**Table: density of states near the Fermi level and distance to the site's neighbours for point defects in crystals that contain nitrogen**

For 12 point defects in crystals that contain nitrogen we calculated the density of states near the Fermi level and distance to the site's neighbours with PBEsol in the unnamed code, and the results are in the table below.

<table>
<tr><th>crystal</th><th>crystal structure</th><th>defect</th><th>DOS within 0.4 eV of the Fermi level (states/eV per atom)</th><th>mean distance to neighbours (Å)</th></tr>
<tr><td>ZrMoN2</td><td>P-6m2</td><td>25% W</td><td>0.41</td><td>2.100</td></tr>
<tr><td>Ti2N</td><td>rutile</td><td>6.25% Hf</td><td>0.50</td><td>2.147</td></tr>
<tr><td>Ti3NbCN3</td><td>R3m</td><td>Mo-doped, cell of 32 atoms</td><td>0.36</td><td>2.158</td></tr>
<tr><td>ZrTi2Cr2N5</td><td>R3m</td><td>6.67% C</td><td>0.45</td><td>2.163</td></tr>
<tr><td>TaN</td><td>WC type</td><td>Nb-doped, −2.4% biaxial strain in the (0001) plane, cell of 36 atoms</td><td>0.05</td><td>2.203</td></tr>
<tr><td>HfTi5N6</td><td>C2/m</td><td>O-doped, cell of 24 atoms</td><td>0.41</td><td>2.212</td></tr>
<tr><td>ZrHfTi2N4</td><td>I-4m2</td><td>Mo-doped, cell of 32 atoms</td><td>0.40</td><td>2.229</td></tr>
<tr><td>ZrVN2</td><td>P-3m1</td><td>Nb-doped, −4.5% biaxial strain in the (0001) plane, cell of 36 atoms</td><td>0.52</td><td>2.250</td></tr>
<tr><td>ZrNbN2</td><td>P-6m2</td><td>O-doped, cell of 36 atoms</td><td>0.37</td><td>2.268</td></tr>
<tr><td>MoN</td><td>WC type</td><td>S-doped, cell of 36 atoms</td><td>0.53</td><td>2.303</td></tr>
<tr><td>WMoN2</td><td>P3m1</td><td>Cl-doped, cell of 32 atoms</td><td>0.43</td><td>2.316</td></tr>
<tr><td>HfN</td><td>rock salt</td><td>6.25% Cd</td><td>0.28</td><td>2.317</td></tr>
</table>

Of all crystals in the table, HfN with 6.25% Cd has the largest distance to the site's neighbours (2.317 Å) and ZrMoN2 with 25% W the smallest distance to the site's neighbours (2.100 Å). For these crystals, knowing the density of states near the Fermi level tells you little about the distance to the site's neighbours. The mean distance to the site's neighbours is 2.182 Å for the 5 crystals that contain titanium and 2.251 Å for all other crystals in the table.